### Table of electronic permittivity and band gap: crystals of two elements

The table below lists the electronic permittivity and band gap of 6 crystals of two elements, as calculated with r2SCAN in the unnamed code. The geometries were not relaxed with the method used here but beforehand with PBEsol. The column for mean atomic mass is included for comparison. It is fixed by the formula rather than obtained from the calculations.

| crystal | mean atomic mass (u) | electronic relative permittivity | band gap (eV) |
|---|---|---|---|
| SiC (P3m1) | 20.0 | 6.6 | 2.4 |
| SiC (wurtzite) | 20.0 | 6.6 | 2.7 |
| Hf3N4 (I-43d) | 84.5 | 6.0 | 2.2 |
| SrTe (rock salt) | 107.6 | 5.4 | 2.1 |
| Ge3N4 (I-43d) | 39.1 | 5.3 | 2.4 |
| CaF2 (Pmc2_1) | 26.0 | 2.2 | 7.1 |

No crystal in the table exceeds CaF2 in band gap, which reaches 7.1 eV there, and none falls below SrTe, at 2.1 eV. By and large, the mean atomic mass falls as the band gap rises in this table, so that a larger band gap usually means a lower mean atomic mass. Not every pair fits, however. For CaF2 and SiC (P3m1) the band gap is 7.1 eV and 2.4 eV, and the mean atomic mass is 26.0 u and 20.0 u, so the larger band gap here goes with the higher mean atomic mass.